## Calculated minimum direct gaps for crystals of space group Cmce

Listed below are 7 crystals of space group Cmce with their minimum direct gaps, as calculated with PBEsol in Quantum ESPRESSO. Unlike the other columns, the mean atomic mass was derived from the formula rather than calculated.

| crystal | mean atomic mass (u) | minimum direct gap (eV) |
|---|---|---|
| LaSO | 62.3 | 1.919 |
| SiO2 | 20.0 | 5.486 |
| Ba2BeO3 | 55.3 | 2.902 |
| MoBi2O6 | 67.8 | 0.382 |
| Ba4Ti3O10 | 50.2 | 2.043 |
| Cu3AgO2 | 55.1 | 0.543 |
| BaSiN2 | 48.4 | 3.053 |

A larger minimum direct gap mostly went together with a lower mean atomic mass. Compared with Cu3AgO2, LaSO had a larger minimum direct gap, 1.919 eV against 0.543 eV, but a higher mean atomic mass, 62.3 u against 55.1 u, contrary to the tendency. SiO2 showed the largest minimum direct gap in the table (5.486 eV), while the smallest minimum direct gap, 0.382 eV, was found for MoBi2O6.